Here are effective hole mass and effective electron mass for 8 crystals of space group P1. None of these are measured. They were calculated with mBJ in VASP. Geometry: relaxed with PBE before the calculations shown here.

| crystal | hole mass (mₑ) | electron mass (mₑ) |
|---|---|---|
| Mg4Si3GeN8 | 1.87 | 0.373 |
| Cs4GaB3Se12 | 2.26 | 2.659 |
| SiGe3Sn4N8 | 0.78 | 0.516 |
| Mg3Zn3Hg2Se4S4 | 0.57 | 0.248 |
| AlGaIn3Sb5 | 0.08 | 0.033 |
| TaNbSb2O10 | 4.45 | 0.922 |
| Si2GeSnO8 | 3.11 | 1.006 |
| Cs4Ga3BSe12 | 2.77 | 1.548 |

- TaNbSb2O10 has the largest effective hole mass, at 4.45 mₑ. AlGaIn3Sb5 has the smallest, at 0.08 mₑ.
- There is a tendency here. A larger effective electron mass mostly means a larger effective hole mass.
- The tendency does not hold for Cs4GaB3Se12 and TaNbSb2O10. The effective electron mass is 2.659 mₑ for Cs4GaB3Se12 and 0.922 mₑ for TaNbSb2O10. The effective hole mass is 2.26 mₑ for Cs4GaB3Se12 and 4.45 mₑ for TaNbSb2O10, so smaller for Cs4GaB3Se12.